The table gives the maximum zone-centre phonon frequency without LO shift and minimum optical phonon frequency calculated for 15 crystals that contain silver. The calculations were performed with UPET at the PET-OMat-S level.

| crystal | max. phonon at Γ, no LO shift (cm⁻¹) | min. optical phonon at Γ (cm⁻¹) |
|---|---|---|
| AgAu3Sb (P2/m) | 143.68 | 16 |
| AgPd2Ru (Heusler) | 174.80 | 123 |
| TiTaAg2 (P2/m) | 187.74 | 43 |
| NiCu4AgSn2 (R3m) | 192.65 | 25 |
| InNi3AgBi (P-6m2) | 213.43 | -54 |
| CoAg2Sn (P4/nmm) | 213.84 | 58 |
| CrFeCoAg (F-43m) | 218.95 | 131 |
| Ag4Pt (Im-3m) | 219.30 | -34 |
| CoAgAs4 (P2_1/c) | 270.49 | 79 |
| CuAgS (Cmcm) | 302.85 | 34 |
| MnAgO2 (P6_3/mmc) | 554.06 | -312 |
| NaVAgF6 (F-43m) | 561.64 | -113 |
| NiAgO2 (P6_3/mmc) | 572.34 | 40 |
| VAg2PbO4 (P-6m2) | 673.22 | -167 |
| ZnBe4Ag (F-43m) | 702.57 | 158 |

The minimum optical phonon frequency ranges from -312 cm⁻¹ for MnAgO2 to 158 cm⁻¹ for ZnBe4Ag. No clear relation between the maximum zone-centre phonon frequency without LO shift and the minimum optical phonon frequency is apparent in this table. A similar maximum zone-centre phonon frequency without LO shift does not imply a similar minimum optical phonon frequency, as shown by MnAgO2 (554.06 cm⁻¹, -312 cm⁻¹) and NaVAgF6 (561.64 cm⁻¹, -113 cm⁻¹). The mean minimum optical phonon frequency amounts to -146 cm⁻¹ for the 3 crystals that contain oxygen and to 39 cm⁻¹ for the others.

The phonon frequencies are given in the table, with imaginary frequencies shown as negative values. The appearance of an imaginary frequency indicates that the structure is not stable in this form.